Minimum direct gap, mean nearest-neighbour distance, ionisation energy and surface energy across films that contain carbon

The minimum direct gap, mean nearest-neighbour distance, ionisation energy and surface energy in this table came from PBE calculations run in Quantum ESPRESSO, one for each of the 9 films that contain carbon.

| crystal | crystal structure | film | minimum direct gap (eV) | mean nearest-neighbour distance (Å) | ionisation energy (eV) | surface energy (J/m²) |
|---|---|---|---|---|---|---|
| Sc2SeC(11-20) | P3m1 | 5.7 Å | 0.9 | 2.19 | 3.662 | 0.70 |
| TiSiC2(10-10) | P6_3mc | 8.4 Å | 0.7 | 1.91 | 4.927 | 1.87 |
| BaCSNCl(010) | P2_1/m | 7.0 Å | 3.8 | 1.98 | 5.537 | 0.26 |
| Al4C3(11-20) | R-3m | 6.7 Å | 1.7 | 1.96 | 4.737 | 1.77 |
| Na4ZrCO6(100) | C2 | 14.0 Å | 3.1 | 1.83 | 4.420 | 0.45 |
| Al2CS(11-20) | R-3m | 6.4 Å | 0.6 | 2.09 | 4.705 | 1.40 |
| SiCO4(110) | C222_1 | 4.5 Å | 6.5 | 1.44 | 8.542 | 0.42 |
| LiBC(11-20) | P6_3/mmc | 8.2 Å | 1.2 | 1.75 | 4.581 | 2.73 |
| Li2CN2(100) | I4/mmm | 3.7 Å | 3.6 | 1.54 | 4.942 | 0.34 |

Looking down the minimum direct gap column, SiCO4(110) came out on top with 6.5 eV, while Al2CS(11-20) was at the other end with 0.6 eV. When we lined up surface energy against minimum direct gap, the crystals with a higher surface energy mostly had a smaller minimum direct gap, though not in every case. Take LiBC(11-20) and Al2CS(11-20). LiBC(11-20) had a higher surface energy (2.73 J/m² vs. 1.40 J/m²) but a larger minimum direct gap (1.2 eV vs. 0.6 eV), which went against the trend. Al4C3(11-20) and Sc2SeC(11-20) broke the pattern too: Al4C3(11-20) had the higher surface energy, 1.77 J/m² against 0.70 J/m², yet its minimum direct gap was larger, 1.7 eV against 0.9 eV.